# Computed values: band gap, density and volume per atom of crystals of space group R3

Below you will find 11 crystals of space group R3. Their band gap, density and volume per atom were calculated with r2SCAN, and the unnamed code was the program used. Strictly speaking, the mean atomic mass is not a result of these calculations but a value that follows from the formula. One caution: a calculation like this cannot show that all of these crystals can be made, and some of them exist only on paper.

```
crystal,band gap (eV),density (g/cm³),mean atomic mass (u),volume per atom (Å³)
ZrHf3Mo2N6,0.0,11.0,75.22,11.392
Mg2CdHg3O6,0.0,7.8,71.57,15.175
AlGa5As6,1.1,5.0,68.76,22.776
AlGaIn2S6,1.5,4.3,51.87,19.923
SrCa2Ga3Ge3H3,0.8,4.6,49.82,18.047
Ge3Sn3N8,1.0,6.2,49.01,13.114
Al7As6P,1.8,3.5,47.81,22.526
Mg2GeSnS6,1.5,3.6,43.23,20.051
LiNb2AgO6,2.6,5.6,39.66,11.658
ScGa2InO6,3.6,6.0,39.52,10.884
Si11Sn,0.6,2.8,35.64,21.162
```

One trend stands out: when the volume per atom is larger, the density is in most cases lower. Looking closely, AlGa5As6 and Mg2GeSnS6 do not fit the pattern. The volume per atom is 22.776 Å³ for AlGa5As6 and 20.051 Å³ for Mg2GeSnS6, while the density is 5.0 g/cm³ for AlGa5As6 and 3.6 g/cm³ for Mg2GeSnS6, so the density of AlGa5As6 is higher. Since density is mean atomic mass divided by volume per atom, a larger volume can be outweighed by heavier atoms. That is what happens for AlGa5As6: its mean atomic mass is 68.76 u, against 43.23 u for Mg2GeSnS6, so it ends up denser despite its larger volume per atom. Looking down the column, ZrHf3Mo2N6 has the highest density in the table (11.0 g/cm³), while Si11Sn has the lowest (2.8 g/cm³).